Density, mean nearest-neighbour distance, formation energy and band gap across crystals of space group P6_3mc that contain oxygen

These are calculated values, not measured ones: density, mean nearest-neighbour distance, formation energy and band gap for 13 crystals of space group P6_3mc that contain oxygen, computed with PBE using VASP 6.6.1.

```
crystal   density (g/cm³)  mean nearest-neighbour distance (Å)  formation energy (eV/atom)  band gap (eV)
MgAg6O4               7.7                               2.1872                       -0.38           0.00
Zn2SnO3               5.7                               2.0532                       -1.22           0.34
Zn2GeO3               5.0                               2.0264                       -1.16           0.83
GeSnO4                2.8                               1.7684                       -1.35           1.81
Mg2Ti3O8              3.7                               1.9632                       -2.97           2.70
Sr3GaPO7              4.0                               1.8403                       -2.56           3.03
VAlO4                 1.8                               1.7202                       -2.68           3.28
TiSiO4                1.8                               1.6621                       -2.93           3.99
Mg2Zr3O8              4.5                               2.0747                       -3.13           4.06
TiGeO4                2.2                               1.7605                       -2.33           4.25
AlNO4                 1.9                               1.4135                       -0.77           4.28
Mg2Hf3O8              7.2                               2.0599                       -3.22           4.47
HfSiO4                3.2                               1.6838                       -3.09           4.79
```

The density rises steadily down the group in Mg2Ti3O8 3.7 g/cm³, Mg2Zr3O8 4.5 g/cm³, Mg2Hf3O8 7.2 g/cm³. There is a tendency for the density to be higher where the mean nearest-neighbour distance is larger. Mg2Zr3O8 and Zn2SnO3 go against this: the mean nearest-neighbour distance of Mg2Zr3O8 is larger (2.0747 Å against 2.0532 Å), yet its density is lower (4.5 g/cm³ against 5.7 g/cm³). The trend also fails for TiGeO4 and HfSiO4. For TiGeO4 the mean nearest-neighbour distance is 1.7605 Å, against 1.6838 Å for HfSiO4, so its mean nearest-neighbour distance is larger. Its density, however, is lower: 2.2 g/cm³ compared with 3.2 g/cm³.